Calculated minimum direct gaps of crystals of three elements

Using VASP at the r2SCAN level, we have calculated the minimum direct gaps of 17 crystals of three elements. The results are collected in the table below. The geometries used here were obtained from earlier relaxations with PBEsol. The mean atomic mass is not a calculated quantity but follows directly from the chemical formula.

```
crystal             mean atomic mass (u)  minimum direct gap (eV)
YScO3 (R3c)                         36.4                     5.19
CaZnO2 (Pmmn)                       34.4                     3.54
SiGe3O8 (Cmmm)                      31.2                     2.98
SnC2O6 (C222)                       26.5                     2.89
ZrGeO4 (R-3m)                       38.0                     2.57
Tl2BrCl (R-3m)                     131.0                     2.37
Zn5Cd3S8 (P3m1)                     57.5                     1.82
Mn2SeS (R-3m)                       55.2                     1.64
Sb2TeS2 (I4_1md)                    87.0                     1.32
Ti2SeN2 (Cmc2_1)                    40.5                     1.19
AgNbO3 (P4/mbm)                     49.8                     1.11
Hg3PbTe4 (Cm)                      164.9                     0.97
MgSn4O5 (P6_3mc)                    57.9                     0.85
Cs5Sr2Sb3 (I4/mmm)                 120.5                     0.71
Zn3CdO4 (R3m)                       46.6                     0.50
SnPb3Te4 (P4/mmm)                  156.3                     0.49
HfSeS (Cm)                          96.5                     0.46
```

The largest minimum direct gap in the table belongs to YScO3 (5.19 eV), and the smallest to HfSeS (0.46 eV). On the whole, the data show an inverse tendency, with a smaller minimum direct gap mostly found alongside a higher mean atomic mass. Comparing Tl2BrCl with Zn3CdO4 illustrates a departure from the trend. With a mean atomic mass of 131.0 u against 46.6 u, Tl2BrCl might be expected to follow the pattern, yet its minimum direct gap of 2.37 eV is larger than the 0.50 eV found for Zn3CdO4. Averaged over the 8 crystals that contain oxygen, the minimum direct gap is 2.45 eV. For the other crystals the mean is 1.22 eV.